Formation energy and mean nearest-neighbour distance of crystals of three elements

The formation energy and mean nearest-neighbour distance of 17 crystals of three elements were calculated with SevenNet-0 in SevenNet and are gathered in the table that follows. The mean atomic mass in the table is not a calculated result but follows directly from the chemical formula.

```
crystal       structure  formation energy (eV/atom)  mean atomic mass (u)  mean nearest-neighbour distance (Å)
MgZnTe2            P3m1                      -0.692                  86.2                                 2.72
YCu3Se3             R-3                      -0.743                  73.8                                 2.49
AlNi6Cu          P4/mmm                      -0.212                  55.3                                 2.50
Nb2CN             Fd-3m                      -0.770                  53.0                                 2.22
Hf2NbN3           P-3m1                      -1.537                  82.0                                 2.22
Zr2HfO6           P-3m1                      -3.376                  50.8                                 2.21
Ni2CuS4          spinel                      -0.302                  44.2                                 2.27
Sn2TeS             R-3m                      -0.355                  99.3                                 3.01
AlCuSe2             R3m                      -0.579                  62.1                                 2.39
LaFe4Sb12          Im-3                      -0.254                 107.3                                 2.61
AlAuO2         P6_3/mmc                      -1.913                  64.0                                 1.99
Hf3SnO8           P-4m2                      -3.033                  65.2                                 2.06
MnPtSb     half-Heusler                      -0.384                 123.9                                 2.70
NbAlO4          P-42_1m                      -2.654                  30.6                                 1.90
Al6AsP5            P3m1                      -0.619                  32.6                                 2.39
Zn4HgS5             R3m                      -0.651                  62.2                                 2.37
Ta2PdO6         P-42_1m                      -2.253                  62.7                                 1.95
```

- Of the crystals in the table, AlNi6Cu has the highest formation energy, at -0.212 eV/atom, and Zr2HfO6 has the lowest, at -3.376 eV/atom.
- As a rule, though with exceptions, a crystal whose formation energy is higher also has a larger mean nearest-neighbour distance.
- Compare Ni2CuS4 with MgZnTe2. The former has the higher formation energy, -0.302 eV/atom against -0.692 eV/atom, but its mean nearest-neighbour distance is smaller, 2.27 Å against 2.72 Å.
- Separating out the 5 crystals that contain oxygen gives a mean formation energy of -2.646 eV/atom for that group and -0.592 eV/atom for the remainder.